Each of the 14 films with (11-20) faces in the table was calculated with Stillinger-Weber in LAMMPS 22 Jul 2025, and the rows give the resulting mean nearest-neighbour distance and surface energy.

```
crystal            crystal structure    film  mean nearest-neighbour distance (Å)  surface energy (J/m²)
GaN(11-20)                  wurtzite   8.0 Å                                1.954                   2.42
ZnS(11-20)                       R3m   7.7 Å                                2.339                   1.19
Zn2SeS(11-20)                   P3m1   7.9 Å                                2.379                   1.04
Zn3Cd2SeS4(11-20)                R3m   7.9 Å                                2.407                   0.99
Zn2TeS(11-20)                    R3m   8.2 Å                                2.430                   0.80
ZnCdHgS3(11-20)                 P3m1   8.0 Å                                2.433                   0.88
ZnSe(11-20)                 wurtzite  10.1 Å                                2.455                   0.95
Zn4CdSe5(11-20)                  R3m   8.1 Å                                2.467                   0.89
CdS(11-20)                  wurtzite  10.3 Å                                2.526                   0.92
CdHgS2(11-20)                    R3m   8.4 Å                                2.529                   0.79
ZnCdTeSe(11-20)                  R3m   8.6 Å                                2.547                   0.75
Cd2SeS(11-20)                   P3m1  10.5 Å                                2.549                   0.84
Cd4HgSe4S(11-20)                 R3m   8.6 Å                                2.592                   0.75
Cd4Te2SeS(11-20)                 R3m  11.0 Å                                2.648                   0.64
```

- The highest surface energy in this set belongs to GaN(11-20) (2.42 J/m²) and the lowest to Cd4Te2SeS(11-20) (0.64 J/m²).
- In most pairs of crystals, the one with the larger mean nearest-neighbour distance has the lower surface energy.
- The tendency does not hold for CdS(11-20) compared with Zn2TeS(11-20). With 2.526 Å its mean nearest-neighbour distance is larger than the 2.430 Å of Zn2TeS(11-20), while its surface energy of 0.92 J/m² is higher than 0.80 J/m².
- Another case of this kind involves Cd2SeS(11-20) and CdHgS2(11-20). Although Cd2SeS(11-20) has the larger mean nearest-neighbour distance of the two, 2.549 Å compared with 2.529 Å, its surface energy of 0.84 J/m² is higher than the value of 0.79 J/m² found for CdHgS2(11-20).